### Crystals of space group P4mm: mean nearest-neighbour distance, band gap, density and maximum zone-centre phonon frequency without LO shift

Each row holds one of 9 crystals of space group P4mm, together with its mean nearest-neighbour distance, band gap, density and maximum zone-centre phonon frequency without LO shift. The values come from r2SCAN calculations run in VASP.

```
crystal	mean nearest-neighbour distance (Å)	band gap (eV)	density (g/cm³)	max. phonon at Γ, no LO shift (cm⁻¹)
Pb2TeSe	3.0300	0.7	7.882	106.0
K2Mg2SbP	2.9938	1.7	2.727	307.3
SrHfSb2Se2	2.8716	0.0	7.154	180.3
TiAlIrRu	2.6126	0.0	10.912	424.8
NbAlCoRu	2.5960	0.0	8.422	385.6
Y2ScInN4	2.2870	0.9	6.068	619.8
YSc2InN4	2.2438	0.8	5.735	622.1
Y2ScGaN4	2.1600	0.8	5.628	766.2
Y2ScAlN4	2.1217	0.6	5.023	816.7
```

At the top end of the maximum zone-centre phonon frequency without LO shift range stands Y2ScAlN4 with 816.7 cm⁻¹. The bottom end is Pb2TeSe with 106.0 cm⁻¹. Across the table, a lower maximum zone-centre phonon frequency without LO shift is mostly found in crystals whose mean nearest-neighbour distance is larger. Against this tendency, K2Mg2SbP has a larger mean nearest-neighbour distance than SrHfSb2Se2 (2.9938 Å against 2.8716 Å) but a higher maximum zone-centre phonon frequency without LO shift (307.3 cm⁻¹ against 180.3 cm⁻¹). Of the entries, 4 contain yttrium. Their mean maximum zone-centre phonon frequency without LO shift is 706.2 cm⁻¹, while the remaining crystals average 280.8 cm⁻¹. The maximum zone-centre phonon frequency without LO shift decreases steadily down the group: Y2ScAlN4 816.7 cm⁻¹, Y2ScGaN4 766.2 cm⁻¹, Y2ScInN4 619.8 cm⁻¹.